Below you will find 10 crystals of the NiAs type that contain selenium, together with their mean nearest-neighbour distance and lattice parameter c. These numbers were calculated using CP2K and LDA.

| crystal | mean nearest-neighbour distance (Å) | c (Å) |
|---|---|---|
| FeSe | 2.46 | 4.8799 |
| NiSe | 2.44 | 5.0008 |
| CoSe | 2.40 | 5.0705 |
| MnSe | 2.59 | 5.9510 |
| ScSe | 2.69 | 6.5521 |
| GaSe | 2.72 | 6.6252 |
| TiSe | 2.55 | 6.6682 |
| HgSe | 2.84 | 6.7737 |
| ZrSe | 2.71 | 7.2974 |
| BiSe | 3.04 | 8.2524 |

Broadly speaking, where the lattice parameter c is larger, the mean nearest-neighbour distance is larger as well. Not every pair follows this. The mean nearest-neighbour distance of CoSe (2.40 Å) is smaller than that of FeSe (2.46 Å), even though CoSe has a larger lattice parameter c, 5.0705 Å against 4.8799 Å. The lattice parameter c ranges from 4.8799 Å for FeSe up to 8.2524 Å for BiSe.